Calculated maximum gap near the Fermi level, maximum shift of a host atom and outward shift of the neighbours of point defects in crystals that contain silver

This table covers 10 point defects in crystals that contain silver. For each, it gives the maximum gap near the Fermi level, maximum shift of a host atom and outward shift of the neighbours. We calculated them with PBEsol in VASP 6.6.1.

| crystal | crystal structure | defect | max. gap near the Fermi level (eV) | max. shift of a host atom (Å) | mean outward shift of neighbours (Å) |
|---|---|---|---|---|---|
| InAgSe2 | I-42d | Ag-on-Se antisite, cell of 32 atoms | 0.3 | 0.54 | 0.101 |
| CuAgS | Cmcm | Cu vacancy, cell of 23 atoms | 0.5 | 0.30 | -0.045 |
| AgSbS2 | C2/c | Ag-on-S antisite (next to 2 Ag and 1 Sb), cell of 32 atoms | 0.6 | 0.76 | -0.029 |
| Ag2S | Cmcm | S vacancy, −2.4% biaxial strain in the (001) plane, cell of 23 atoms | 0.6 | 1.34 | -0.555 |
| GaCd2AgSe4 | Pmn2_1 | Se vacancy (site 2 of 3), cell of 31 atoms | 0.9 | 1.25 | -0.586 |
| Rb2AgMoCl6 | Fm-3m | Rb vacancy, cell of 29 atoms | 1.0 | 0.12 | 0.071 |
| Ta8Ag2O21 | C2/m | O vacancy (site 1 of 8), cell of 30 atoms | 1.0 | 0.66 | -0.266 |
| Na3AgS2 | Ibam | S vacancy, cell of 23 atoms | 1.1 | 0.29 | -0.272 |
| Ag5PS4Cl2 | Amm2 | Ag vacancy (3-fold site), cell of 35 atoms | 1.4 | 0.60 | -0.133 |
| YAgO2 | P6_3/mmc | Ag vacancy, cell of 31 atoms | 2.8 | 0.11 | 0.112 |

The Ag vacancy in YAgO2 has the largest outward shift of the neighbours in the table, 0.112 Å. The Se vacancy in GaCd2AgSe4 has the smallest, -0.586 Å. Crystals with a larger maximum shift of a host atom mostly have a smaller outward shift of the neighbours. The Ag-on-S antisite in AgSbS2 and the S vacancy in Na3AgS2 break the pattern. The maximum shift of a host atom is 0.76 Å for the Ag-on-S antisite in AgSbS2 and 0.29 Å for the S vacancy in Na3AgS2. The outward shift of the neighbours is -0.029 Å for the Ag-on-S antisite in AgSbS2 and -0.272 Å for the S vacancy in Na3AgS2, so that of the Ag-on-S antisite in AgSbS2 is larger.